Longitudinal speed of sound, lattice parameter a and elastic constant C44 for a set of crystals of the CsCl type

This table holds calculated values of the longitudinal speed of sound, lattice parameter a and elastic constant C44 for 17 crystals of the CsCl type, obtained with PBE in the unnamed plane-wave code.

| crystal | longitudinal speed of sound (km/s) | a (Å) | C44 (GPa) |
|---|---|---|---|
| ZnPb | 2.262 | 3.6601 | 3.28 |
| AlRh | 6.306 | 3.0013 | 108.64 |
| MgAg | 4.117 | 3.3363 | 48.60 |
| AlRu | 6.637 | 3.0037 | 124.99 |
| AlCo | 7.281 | 2.8520 | 140.93 |
| TiCo | 6.221 | 2.9855 | 68.38 |
| LaMg | 3.789 | 3.9668 | 36.41 |
| YHg | 3.286 | 3.7284 | 35.33 |
| FeCo | 6.205 | 2.8453 | 134.43 |
| LiMg | 6.127 | 3.4326 | 28.38 |
| LiPb | 2.479 | 3.5680 | 14.51 |
| YRh | 4.457 | 3.4323 | 36.37 |
| MoSb | 5.285 | 3.3225 | 82.22 |
| AlIr | 5.140 | 3.0158 | 126.38 |
| YZn | 4.325 | 3.5800 | 43.30 |
| ScPt | 4.185 | 3.3017 | 52.88 |
| TiRu | 6.516 | 3.0815 | 86.82 |

The lattice parameter a is largest for LaMg, at 3.9668 Å, and smallest for FeCo, at 2.8453 Å. On the whole, the lattice parameter a falls as the elastic constant C44 rises, with some exceptions. An exception is LaMg: its elastic constant C44 of 36.41 GPa is higher than that of LiPb (14.51 GPa), while its lattice parameter a of 3.9668 Å is larger than that of LiPb (3.5680 Å). The series AlCo 2.8520 Å, AlRh 3.0013 Å, AlIr 3.0158 Å replaces one element by the next one down its group, and the lattice parameter a increases at every step.